The table lists 8 crystals of space group R3m. For each one it gives the mean nearest-neighbour distance, minimum direct gap and formation energy. All values were calculated with r2SCAN in VASP 6.6.1.

```
crystal,mean nearest-neighbour distance (Å),minimum direct gap (eV),formation energy (eV/atom)
CsYBr2Cl2,2.91,4.578,-2.307
Ca2AuN,2.60,0.980,-0.911
Al7As5P2,2.42,2.662,-0.659
Al3B2As2P3,2.18,0.856,-0.313
GaIn3P4,2.48,0.896,-0.378
CdHgSeS,2.59,0.167,-0.494
NaAsIN,2.53,1.153,0.030
HfTeS,2.67,1.043,-1.215
```

Crystals with a larger mean nearest-neighbour distance mostly have a lower formation energy. The rule is not strict, though. NaAsIN and Al7As5P2 go against the trend. The mean nearest-neighbour distance is 2.53 Å for NaAsIN and 2.42 Å for Al7As5P2. But the formation energy is 0.030 eV/atom for NaAsIN and -0.659 eV/atom for Al7As5P2, so it is higher for NaAsIN. At the top for mean nearest-neighbour distance stands CsYBr2Cl2, with 2.91 Å. At the bottom stands Al3B2As2P3, with 2.18 Å.